Below are calculated defect formation energy and maximum shift of a host atom for 11 lithium interstitials. The values come from r2SCAN+D3(BJ)-ATM calculations run in the unnamed plane-wave code.

| crystal | crystal structure | defect | defect formation energy (eV) | max. shift of a host atom (Å) |
|---|---|---|---|---|
| ThHf2O6 | P-31m | Li interstitial, cell of 28 atoms | 0.8 | 0.2 |
| GaCuSiSe4 | I-4 | Li interstitial, cell of 36 atoms | -0.1 | 0.2 |
| Na3ClO | Pm-3m | Li interstitial, cell of 41 atoms | 2.1 | 0.5 |
| ScInSiGeO7 | P1 | Li interstitial, cell of 34 atoms | 0.1 | 0.6 |
| Ga3AsP2 | Cm | Li interstitial, cell of 37 atoms | 0.6 | 0.1 |
| NbP | I4_1md | Li interstitial, cell of 37 atoms | 0.8 | 0.2 |
| AlIn3P4 | P-43m | Li interstitial, cell of 33 atoms | 0.5 | 0.1 |
| AgCl | rock salt | Li interstitial, cell of 33 atoms | -0.6 | 0.8 |
| ZnS | wurtzite | Li interstitial, cell of 37 atoms | 1.4 | 0.1 |
| MgVO2 | C2/m | Li interstitial, cell of 33 atoms | 5.2 | 0.2 |
| MoS2 | P6_3/mmc | Li interstitial, cell of 25 atoms | -0.8 | 0.1 |

The defect formation energy ranges from -0.8 eV for the Li interstitial in MoS2 to 5.2 eV for the Li interstitial in MgVO2. No systematic dependence of the defect formation energy on the maximum shift of a host atom is apparent. Of the entries, 4 contain oxygen. Their mean defect formation energy is 2.1 eV, compared with 0.3 eV for the remainder. All defects are neutral. Energies refer to exchange of atoms with the pure elements.